Calculated band gaps of crystals of space group Immm that contain oxygen

The following table holds calculated values. It gives the band gaps for 8 crystals of space group Immm that contain oxygen. The calculations used LAK in VASP. Before these calculations, the structures were relaxed with another method. That method was r2SCAN. The mean atomic mass is fixed by the composition. It was not calculated.

```
crystal    band gap (eV)  mean atomic mass (u)
PdPb2O3              0.0                  94.8
Y2TaAs3O             0.0                  85.6
Y2TaP3O              0.0                  66.8
ZrHf3O8              4.4                  62.9
Y2TaN3O              0.9                  59.5
Sr3Cd2O5             0.4                  56.8
NbVSn2O8             0.8                  42.4
SiGeSn2O8            2.6                  38.8
```

Crystals with a higher mean atomic mass mostly have a smaller band gap. ZrHf3O8 and NbVSn2O8 go against this tendency. The mean atomic mass of ZrHf3O8 is higher, at 62.9 u against 42.4 u. Yet its band gap is larger, at 4.4 eV against 0.8 eV. 3 crystals in the table contain tantalum. Their mean band gap is 0.3 eV. The mean for the other crystals is 1.6 eV. Whether each of these crystals can be made is not shown by these calculations. Some have so far existed only on paper.